# Data set of crystals that contain germanium: Debye temperature, Poisson's ratio, maximum zone-centre phonon frequency without LO shift and volume per atom

This table lists the Debye temperature, Poisson's ratio, maximum zone-centre phonon frequency without LO shift and volume per atom of 7 crystals that contain germanium. All values were calculated with PET-OMat-S in UPET 0.3.1.

```
crystal            elastic Debye temperature (K)  Poisson's ratio  max. phonon at Γ, no LO shift (cm⁻¹)  volume per atom (Å³)
GeSnTeSe (R3m)                               184             0.26                                 161.8                 28.49
Zr4SiGe3 (Pmm2)                              340             0.30                                 324.1                 21.37
NiPdGe2 (Pmn2_1)                             304             0.34                                 253.4                 15.22
CoNiSiGe (Pmn2_1)                            436             0.32                                 397.5                 12.69
Mn2SiGe (P2_1)                               524             0.16                                 404.2                 12.55
ZrSi4GeN8 (I-4)                              648             0.33                                 911.2                 11.03
Mg2SiGeO6 (R3)                               768             0.25                                 712.7                  9.57
```

The highest maximum zone-centre phonon frequency without LO shift here is that of ZrSi4GeN8, 911.2 cm⁻¹, and the lowest is that of GeSnTeSe, 161.8 cm⁻¹. As a rule, the Debye temperature is higher where the maximum zone-centre phonon frequency without LO shift is higher. This is a tendency, not a strict law. ZrSi4GeN8 and Mg2SiGeO6 go against this tendency. ZrSi4GeN8 has the higher maximum zone-centre phonon frequency without LO shift of the two (911.2 cm⁻¹ against 712.7 cm⁻¹), yet its Debye temperature (648 K) is lower than that of Mg2SiGeO6 (768 K).